For 14 crystals that contain manganese, the net spin moments per atom were calculated with r2SCAN using VASP and are given below. The structures used here were obtained from an earlier relaxation with PBE. The mean atomic mass is not a calculated result but follows from the chemical formula.

| crystal | structure | net moment per atom (μB) | mean atomic mass (u) |
|---|---|---|---|
| V2Mn2O7 | C2/m | 0.909 | 29.43 |
| MnNiP | Pnma | 0.975 | 48.20 |
| MnCd3O4 | Pm-3m | 0.623 | 57.02 |
| Mn3BiO8 | R-3m | 0.667 | 41.82 |
| ZrMnO3 | R3c | 0.000 | 38.83 |
| TiMnO3 | R-3 | 1.000 | 30.16 |
| Mn3SnN | P-4m2 | 0.001 | 59.51 |
| MnGa4 | Im-3m | 0.000 | 66.77 |
| Mn3S4 | Fd-3m | 1.857 | 41.86 |
| MnFe2Co3 | Cmmm | 2.333 | 57.24 |
| Rb2MnAuCl6 | P-3m1 | 0.401 | 63.55 |
| MnFe3Pd2Pt2 | P4mm | 1.873 | 103.18 |
| HfMnFe4O8 | F-43m | 1.643 | 41.77 |
| MnNiP | P-62m | 1.064 | 48.20 |

Across these crystals, the net spin moment per atom does not follow the mean atomic mass in any evident way. A mean net spin moment per atom of 1.950 μB is found for the 3 crystals that contain iron, against 0.682 μB for all others. With similar mean atomic masses of 57.02 u and 57.24 u, MnCd3O4 and MnFe2Co3 still differ markedly in net spin moment per atom: 0.623 μB against 2.333 μB.